**Maximum instantaneous d-shell moment, band gap and maximum lasting d-shell moment for a set of crystals with the half-Heusler structure**

For 9 crystals with the half-Heusler structure, the table gives maximum instantaneous d-shell moment, band gap and maximum lasting d-shell moment. The values come from PBEsol+DMFT calculations that I run in w2dynamics 1.1.5 on the bands of Quantum ESPRESSO 7.5. Before these calculations, r2SCAN serves to relax the crystal structures. The DMFT results are for the paramagnetic state at 600 K. I include the mean atomic mass for comparison, but it comes straight from the formula, not from the calculations.

```
crystal,max. instantaneous moment of a d shell (μB),band gap (eV),mean atomic mass (u),max. lasting moment of a d shell (μB)
InAuPd,0.655,0.00,139,0.013
ScPdSb,0.735,0.21,91,0.015
ScPdAs,0.776,0.46,75,0.009
ScPdP,0.794,0.58,61,0.000
ZnNiSb,0.920,0.00,82,0.038
InNiSb,0.953,0.00,98,0.039
ScRhTe,1.103,0.56,92,0.000
TaRuBi,1.442,0.45,164,0.000
TiPdSn,1.638,0.38,91,0.000
```

With one element going down a group (ScPdP 0.58 eV, ScPdAs 0.46 eV, ScPdSb 0.21 eV), the band gap falls step by step. I see a tendency for the band gap to be smaller in crystals whose maximum lasting d-shell moment is larger.

Against this tendency, ScPdAs has a larger maximum lasting d-shell moment than TiPdSn (0.009 μB against 0.000 μB) and yet a larger band gap (0.46 eV against 0.38 eV). The crystals that contain antimony (3 of them) have a mean band gap of 0.07 eV, the others one of 0.41 eV.